# Table of elastic constant C13, elastic constant C44 and electronic permittivity for crystals of space group P31m

The table below lists the elastic constant C13, elastic constant C44 and electronic permittivity of 7 crystals of space group P31m, calculated with PBEsol in the unnamed code.

| crystal | C13 (GPa) | C44 (GPa) | electronic relative permittivity |
|---|---|---|---|
| Al5GaN6 | 103 | 105.86 | 4.764 |
| Al6PN5 | 92 | 86.90 | 5.618 |
| Al2Ga3InN6 | 97 | 86.77 | 5.725 |
| Al6AsN5 | 87 | 83.58 | 5.879 |
| Ga6PN5 | 80 | 76.67 | 7.073 |
| Sc6AsN5 | 107 | 61.69 | 7.951 |
| Be5CdTe6 | 26 | 27.45 | 7.785 |

The highest electronic permittivity in the table belongs to Sc6AsN5 and the lowest electronic permittivity to Al5GaN6. The elastic constant C44 and the electronic permittivity tend to move in opposite directions in this table, although not every pair of crystals follows the pattern. One exception is Sc6AsN5, whose elastic constant C44 of 61.69 GPa is higher than the 27.45 GPa of Be5CdTe6, whilst its electronic permittivity, 7.951, is higher than 7.785.